**Films that contain iron: computed mean nearest-neighbour distance and surface energy**

For 12 films that contain iron, mean nearest-neighbour distance and surface energy were calculated with MACE-MPA-0 in MACE. The table sums up what came out.

| crystal | crystal structure | film | mean nearest-neighbour distance (Å) | surface energy (J/m²) |
|---|---|---|---|---|
| FeB4(010) | Pnnm | 5.3 Å | 1.73 | 3.3 |
| FeNi(110) | P4/mmm | 10.5 Å | 2.48 | 2.6 |
| Fe2Ni(0001) | CdI2 type | 9.7 Å | 2.38 | 2.6 |
| MnFeCoPt(110) | P4mm | 6.1 Å | 2.51 | 2.0 |
| Zr2Fe(101) | I4/mcm | 10.4 Å | 2.58 | 1.8 |
| FeCo2Ge(110) | Heusler | 6.0 Å | 2.44 | 1.7 |
| FeCoSi4(11-20) | R-3m | 3.8 Å | 2.29 | 1.5 |
| FeNi2Pd2Pt(100) | C2 | 6.5 Å | 2.57 | 1.5 |
| TiFeSb(110) | half-Heusler | 6.2 Å | 2.46 | 1.5 |
| LiZnFe2As2(110) | Pmma | 3.8 Å | 2.44 | 1.0 |
| KFeNiAs2(100) | I-4m2 | 3.8 Å | 2.56 | 0.8 |
| FeNiS4(110) | P2/m | 10.8 Å | 2.20 | 0.3 |

Of all the crystals listed, Zr2Fe(101) has the largest mean nearest-neighbour distance (2.58 Å) and FeB4(010) the smallest (1.73 Å). Knowing the surface energy of a crystal here tells you little about its mean nearest-neighbour distance.